Degree of spin polarisation near the Fermi level and density of states near the Fermi level across crystals of space group Pmm2

Here are 6 crystals of space group Pmm2, each with its degree of spin polarisation near the Fermi level and density of states near the Fermi level. The numbers come from calculations with rVV10, run in the unnamed plane-wave code. Calculations like these cannot tell whether every one of these crystals can actually be made. Some of them exist only on paper.

| crystal | degree of spin polarisation (%) | DOS within 0.2 eV of the Fermi level (states/eV per atom) |
|---|---|---|
| TiCrCl2O2 | 99 | 0.582 |
| TaVCN | 4 | 0.675 |
| TiCrBr2O2 | 100 | 0.677 |
| TaFePb2O6 | 54 | 0.285 |
| MnFePBr | 44 | 0.649 |
| TiGaS2Br2 | 66 | 0.483 |

The density of states near the Fermi level and the degree of spin polarisation near the Fermi level do not follow each other in any obvious way. The density of states near the Fermi level spans a range from 0.285 states/eV per atom for TaFePb2O6 to 0.677 states/eV per atom for TiCrBr2O2.